Calculated values of mean nearest-neighbour distance, density of states near the Fermi level and formation energy for crystals that contain zirconium

This table collects our r2SCAN results for the mean nearest-neighbour distance, density of states near the Fermi level and formation energy of 11 crystals that contain zirconium. We run all calculations in VASP.

```
crystal    structure  mean nearest-neighbour distance (Å)  DOS within 0.2 eV of the Fermi level (states/eV per atom)  formation energy (eV/atom)
ZrNbGe2O6       Amm2                                 1.93                                                        0.3                       -2.22
ZrTaF6         Fm-3m                                 2.06                                                        0.9                       -3.08
Zr2TiMoN2       Amm2                                 2.12                                                        0.5                       -1.18
ZrTi2C3        P-3m1                                 2.22                                                        0.1                       -1.00
Zr2HfTiN4       P2/m                                 2.22                                                        0.4                       -1.96
Zr3NbN4        P-6m2                                 2.25                                                        0.4                       -1.77
ZrTaSiC          R3m                                 2.35                                                        0.6                       -0.59
ZrW3Si5           Cm                                 2.57                                                        0.3                       -0.19
Zr5Se3S           Cm                                 2.72                                                        0.6                       -1.33
ZrZn       CsCl type                                 2.88                                                        0.2                       -0.33
ZrHf       CsCl type                                 3.08                                                        1.9                        0.17
```

We find no clear link between mean nearest-neighbour distance and density of states near the Fermi level here.